Calculated density, volume per atom and minimum direct gap for crystals with the cubic perovskite structure

Here are 6 crystals with the cubic perovskite structure with their density, volume per atom and minimum direct gap, calculated with PBEsol+D3(BJ) using SIESTA. Keep in mind that the mean atomic mass comes from the formula, not from the calculations.

| crystal | mean atomic mass (u) | density (g/cm³) | volume per atom (Å³) | minimum direct gap (eV) |
|---|---|---|---|---|
| CsPbCl3 | 89.29 | 4.3 | 34.737 | 1.74 |
| CsPbF3 | 79.42 | 6.0 | 21.862 | 2.56 |
| RbCdF3 | 50.97 | 5.0 | 16.847 | 4.70 |
| KCdF3 | 41.70 | 4.2 | 16.602 | 4.78 |
| NaCdF3 | 38.48 | 3.9 | 16.350 | 4.45 |
| LaAlO3 | 42.78 | 6.7 | 10.590 | 3.55 |

Crystals with a larger volume per atom mostly have a higher mean atomic mass as well, though not in every case. Compare KCdF3 with LaAlO3. The volume per atom of KCdF3 is larger (16.602 Å³ against 10.590 Å³), and still its mean atomic mass of 41.70 u is lower than that of LaAlO3, which is 42.78 u.

With one element moving down its group, as in NaCdF3 16.350 Å³, KCdF3 16.602 Å³, RbCdF3 16.847 Å³, the volume per atom rises throughout. Of all the crystals here, CsPbCl3 has the largest volume per atom (34.737 Å³) and LaAlO3 the smallest (10.590 Å³).